## Table of volumes per atom: crystals of space group Pa-3

I computed the volumes per atom for 15 crystals of space group Pa-3 with PET-MAD-S 1.6, using UPET 0.3.1, and collect the results in the following table. Unlike the other columns, the mean atomic mass comes from the formula and not from any calculation.

```
crystal  volume per atom (Å³)  mean atomic mass (u)
AlHO2                     6.7                 15.00
MgO2                      9.4                 18.77
SiP2                     15.7                 30.01
ZnS2                     17.5                 43.17
CdS2                     21.3                 58.84
CoSe2                    16.4                 72.29
PtN2                      9.4                 74.36
HgO2                     13.7                 77.53
NbAs2                    21.5                 80.92
IrS2                     15.6                 85.45
HgS2                     22.5                 88.24
SrTe2                    40.9                114.27
PdSb2                    23.3                116.65
RuTe2                    22.3                118.76
IrTe2                    23.2                149.14
```

In this table SrTe2 has the largest volume per atom, 40.9 Å³, and AlHO2 the smallest, 6.7 Å³. Crystals with a larger volume per atom mostly have a higher mean atomic mass as well. The tendency does not hold for ZnS2 and HgO2: although the volume per atom of ZnS2 (17.5 Å³) is larger than that of HgO2 (13.7 Å³), the mean atomic mass of ZnS2 (43.17 u) is lower than that of HgO2 (77.53 u). For SiP2 the volume per atom is 15.7 Å³, for IrS2 it is 15.6 Å³, nearly the same value. The mean atomic mass, in contrast, is 30.01 u for SiP2 and 85.45 u for IrS2.